The table lists longitudinal speed of sound, bulk modulus, shear modulus and lattice parameter b for 6 crystals of space group Immm that contain germanium. All values were calculated with PBEsol in the unnamed plane-wave code.

| crystal | longitudinal speed of sound (km/s) | bulk modulus (GPa) | shear modulus (GPa) | b (Å) |
|---|---|---|---|---|
| Mn3Fe6Si2Ge | 6.6 | 257.38 | 76 | 5.5643 |
| Mn3Fe6SiGe2 | 6.4 | 250.05 | 73 | 5.5915 |
| Ti2SiGeO8 | 9.4 | 240.12 | 133 | 6.3220 |
| Ti2GeSnO8 | 8.1 | 214.38 | 105 | 6.5038 |
| Hf2GeSnO8 | 6.6 | 211.89 | 100 | 6.6684 |
| Ge3Se2S | 5.0 | 67.88 | 50 | 5.4945 |

Hf2GeSnO8 and Ge3Se2S mark the two ends of the lattice parameter b range. The value is 6.6684 Å for Hf2GeSnO8 and 5.4945 Å for Ge3Se2S. A larger lattice parameter b tends to go with a higher shear modulus. This is a tendency, not a strict rule.

The tendency does not hold for Hf2GeSnO8 and Ti2SiGeO8. Here Hf2GeSnO8 has the larger lattice parameter b, 6.6684 Å against 6.3220 Å, but a lower shear modulus, 100 GPa against 133 GPa. Splitting the table, the 3 crystals that contain oxygen average 6.4981 Å in lattice parameter b. The others average 5.5501 Å.